This screening covers 10 crystals of space group Pmm2 that contain oxygen. For each crystal, the Poisson's ratio, shear modulus, formation energy and bulk modulus were computed at the MACE-MPA-0 level using MACE.

| crystal | Poisson's ratio | shear modulus (GPa) | formation energy (eV/atom) | bulk modulus (GPa) |
|---|---|---|---|---|
| BaSrHfTiO6 | 0.2459 | 83.7 | -3.3868 | 136.77 |
| KLiTa2O6 | 0.2638 | 78.0 | -2.8136 | 139.03 |
| HfSi2GeO8 | 0.2617 | 132.7 | -2.6470 | 234.29 |
| Ca2ScNbO6 | 0.3141 | 35.4 | -3.1258 | 83.35 |
| NaLiTa2O6 | 0.2912 | 70.3 | -2.8064 | 144.90 |
| RbLiTa2O6 | 0.2473 | 75.6 | -2.7635 | 124.39 |
| Ba2LaInCu2O7 | 0.2863 | 44.4 | -2.0945 | 89.04 |
| RbLaSeO | 0.3209 | 12.2 | -2.0809 | 30.01 |
| BaSrZr2O6 | 0.2795 | 73.7 | -3.3678 | 142.54 |
| Ba2SrHf3O9 | 0.2483 | 96.1 | -3.5255 | 158.81 |

In this table, bulk modulus and shear modulus mostly rise together. A few crystals may depart from this. An example against the trend is NaLiTa2O6. Its bulk modulus of 144.90 GPa exceeds the 136.77 GPa of BaSrHfTiO6. Its shear modulus of 70.3 GPa is nonetheless lower than that of BaSrHfTiO6, which is 83.7 GPa. The series NaLiTa2O6 144.90 GPa, KLiTa2O6 139.03 GPa, RbLiTa2O6 124.39 GPa differs only in one element, taken from successive rows of one group. Each step down the group lowers the bulk modulus.